**Computed distance to the site's neighbours and change in volume per atom in point defects in crystals that contain iron**

The distance to the site's neighbours and change in volume per atom shown below were computed for 11 point defects in crystals that contain iron using MACE-MPA-0 in MACE.

```
crystal      crystal structure                                           defect  mean distance to neighbours (Å)  change in volume (%)
Fe3Ni                    Fm-3m                       Mn-doped, cell of 32 atoms                            2.476                  -0.5
FeAs2                     Pnnm                        S-doped, cell of 24 atoms                            2.343                  -0.3
HfFe2              cubic Laves                       Cu-doped, cell of 24 atoms                            2.499                   0.0
AlFeCo2                 P4/mmm                                         12.5% Ge                            2.495                   0.0
FeNi3                   I4/mmm                                         12.5% Cu                            2.522                   0.0
CaFe2As2                I4/mmm                       Co-doped, cell of 25 atoms                            2.325                   0.2
MnFePt6                 P4/mmm                                         4.17% Ag                            2.804                   0.4
Fe2CoNi3Pt2               C2/m                                           25% Zn                            2.631                   0.5
FeS2                      Pa-3                       Mn-doped, cell of 24 atoms                            2.291                   0.6
Fe3Co3Si2                  R3m                                           25% As                            2.465                   1.6
FePt                    P4/mmm  25% Au, +1.6% biaxial strain in the (001) plane                            2.733                   2.2
```

Within this table, the change in volume per atom and the distance to the site's neighbours show no clear relation to each other. Averaged over the 3 crystals that contain platinum, the distance to the site's neighbours is 2.723 Å, while the remaining crystals average 2.427 Å.